### Crystals of space group P4/mmm: computed elastic constant C12, Young's modulus and elastic constant C44

Calculated values of the elastic constant C12, Young's modulus and elastic constant C44 are reported for 11 crystals of space group P4/mmm. All calculations were performed with MACE at the MACE-MPA-0 level.

```json
[
  {"crystal": "Mn2NiHg3", "C12 (GPa)": 81.8, "Young's modulus (GPa)": 56, "C44 (GPa)": 50},
  {"crystal": "Al3Co", "C12 (GPa)": 64.3, "Young's modulus (GPa)": 64, "C44 (GPa)": 7},
  {"crystal": "Y3Zn2Ag", "C12 (GPa)": 44.7, "Young's modulus (GPa)": 82, "C44 (GPa)": 41},
  {"crystal": "BaTa2PbO6", "C12 (GPa)": 109.9, "Young's modulus (GPa)": 177, "C44 (GPa)": 51},
  {"crystal": "Ba2LaTi3O8", "C12 (GPa)": 125.8, "Young's modulus (GPa)": 189, "C44 (GPa)": 71},
  {"crystal": "TiAl2Cu", "C12 (GPa)": 79.4, "Young's modulus (GPa)": 194, "C44 (GPa)": 105},
  {"crystal": "Ba3TaSn2O9", "C12 (GPa)": 64.2, "Young's modulus (GPa)": 196, "C44 (GPa)": 82},
  {"crystal": "FeCo2SnC", "C12 (GPa)": 130.4, "Young's modulus (GPa)": 247, "C44 (GPa)": 81},
  {"crystal": "FeCoNi2", "C12 (GPa)": 173.0, "Young's modulus (GPa)": 252, "C44 (GPa)": 129},
  {"crystal": "MnFe2Ni9", "C12 (GPa)": 154.2, "Young's modulus (GPa)": 261, "C44 (GPa)": 131},
  {"crystal": "Al5CoRu4", "C12 (GPa)": 110.4, "Young's modulus (GPa)": 294, "C44 (GPa)": 117}
]
```

With 294 GPa, the Young's modulus of Al5CoRu4 is the highest in the set. The lowest Young's modulus, 56 GPa, is calculated for Mn2NiHg3. A higher Young's modulus is generally accompanied by a higher elastic constant C44, although the trend is not strict.

This tendency is not followed by FeCo2SnC and TiAl2Cu. Although the Young's modulus of FeCo2SnC is higher (247 GPa against 194 GPa), its elastic constant C44 of 81 GPa is lower than the 105 GPa of TiAl2Cu. Averaged over the 3 crystals that contain iron, the Young's modulus amounts to 253 GPa. The average over the rest of the table is 156 GPa.